Calculated band gap, volume per atom, formation energy and density for crystals that contain aluminium

The table lists 16 crystals that contain aluminium with their band gap, volume per atom, formation energy and density, calculated with revPBE in GPAW 26.7.0.

| crystal | band gap (eV) | volume per atom (Å³) | formation energy (eV/atom) | density (g/cm³) |
|---|---|---|---|---|
| BaHfAl2O6 (P4/mmm) | 2.071 | 10.973 | -2.5940 | 7.048 |
| AlNi (Amm2) | 0.000 | 12.686 | -0.4534 | 5.607 |
| Al2Cu (CdI2 type) | 0.000 | 15.037 | -0.1034 | 4.326 |
| YAlO3 (R-3c) | 5.082 | 10.593 | -3.0824 | 5.138 |
| AlNi (P4/mmm) | 0.000 | 12.332 | -0.6413 | 5.768 |
| AlCu2Ag (F-43m) | 0.000 | 14.517 | -0.0595 | 7.491 |
| Al2Co (CdI2 type) | 0.000 | 13.967 | -0.2023 | 4.474 |
| CaHfAl2O6 (P4/mmm) | 2.200 | 10.217 | -2.6609 | 5.989 |
| AlIn3N4 (Cm) | 0.292 | 14.764 | -0.0732 | 6.010 |
| AlInO3 (R3c) | 2.302 | 10.765 | -2.0270 | 5.855 |
| SrHfAl2O6 (P4/mmm) | 2.165 | 10.502 | -2.6635 | 6.579 |
| Al2Ni (CdI2 type) | 0.000 | 14.123 | -0.3055 | 4.415 |
| Al3GaSb2As2 (Cmm2) | 0.438 | 27.264 | -0.2938 | 4.142 |
| AlPtMo6 (Pm-3) | 0.000 | 15.672 | -0.1792 | 10.566 |
| GaAl3As4 (P-43m) | 1.036 | 24.098 | -0.4597 | 3.879 |
| AlGaO3 (R32) | 3.516 | 9.697 | -2.1956 | 4.956 |

Crystals with a higher formation energy mostly have a larger volume per atom as well. For AlCu2Ag and Al3GaSb2As2, the formation energy is -0.0595 eV/atom and -0.2938 eV/atom, and the volume per atom is 14.517 Å³ and 27.264 Å³. Here the crystal with the higher formation energy has the smaller volume per atom, against the tendency.